Using GPAW 26.7.0 with r2SCAN, we calculated the band gaps of 12 crystals of space group Cm. The table summarizes the values. All calculations used structures that had been relaxed beforehand with PBE. The mean atomic mass is taken from the formula of each crystal and was not calculated.

| crystal | mean atomic mass (u) | band gap (eV) |
|---|---|---|
| ScTa2GaO8 | 50 | 3.98 |
| Al3BiO6 | 39 | 1.75 |
| Al2SbAs | 63 | 1.35 |
| MnZnCd2Te4 | 107 | 1.09 |
| AlGaSbAs | 73 | 0.76 |
| Al2Ga3Sb4P | 78 | 0.48 |
| Sr2Ca2LiGaAs4 | 63 | 0.38 |
| Ge2Bi2Te5 | 133 | 0.38 |
| Si11Pb | 43 | 0.17 |
| InAgSn | 114 | 0.00 |
| Si4GeC3 | 28 | 0.00 |
| Ga8Sb3As5 | 81 | 0.00 |

There is no clear connection between the mean atomic mass and the band gap of these crystals.